Table of band gap, density and volume per atom for crystals of space group P-3m1 that contain oxygen

This file holds band gap, density and volume per atom for 11 crystals of space group P-3m1 that contain oxygen. The values come from WC calculations run in SIESTA. Mean atomic mass comes from the chemical formula, not from the calculations. Expect the WC band gaps to be smaller than measured values in most cases.

| crystal | band gap (eV) | mean atomic mass (u) | density (g/cm³) | volume per atom (Å³) |
|---|---|---|---|---|
| SrAu2SnO4 | 0.0 | 83.0 | 8.0 | 17.292 |
| Sr3Nb2SnO9 | 0.0 | 47.4 | 5.9 | 13.313 |
| Mg3SO2 | 0.2 | 22.8 | 3.1 | 12.123 |
| TiSiO4 | 3.3 | 23.3 | 1.9 | 20.451 |
| KBa2Ta3O9 | 0.0 | 66.7 | 8.3 | 13.292 |
| ZrSiO4 | 4.3 | 30.6 | 2.2 | 22.779 |
| Zr2NbO6 | 0.0 | 41.3 | 6.4 | 10.676 |
| ScAlCu2O4 | 1.9 | 32.9 | 4.8 | 11.312 |
| Sr3HfNb2O9 | 0.0 | 51.4 | 6.4 | 13.292 |
| Ba3HfTi2O9 | 2.1 | 55.3 | 7.0 | 13.135 |
| HfSiO4 | 4.4 | 45.1 | 3.3 | 22.531 |

- Replacing one element by the next one down its group raises the band gap each time: TiSiO4 3.3 eV, ZrSiO4 4.3 eV, HfSiO4 4.4 eV.
- In most cases, the band gap is smaller where the density is higher. This is a tendency, not a rule.
- Compare Ba3HfTi2O9 and Sr3Nb2SnO9. Ba3HfTi2O9 has the higher density, 7.0 g/cm³ against 5.9 g/cm³. But its band gap is larger, 2.1 eV against 0.0 eV.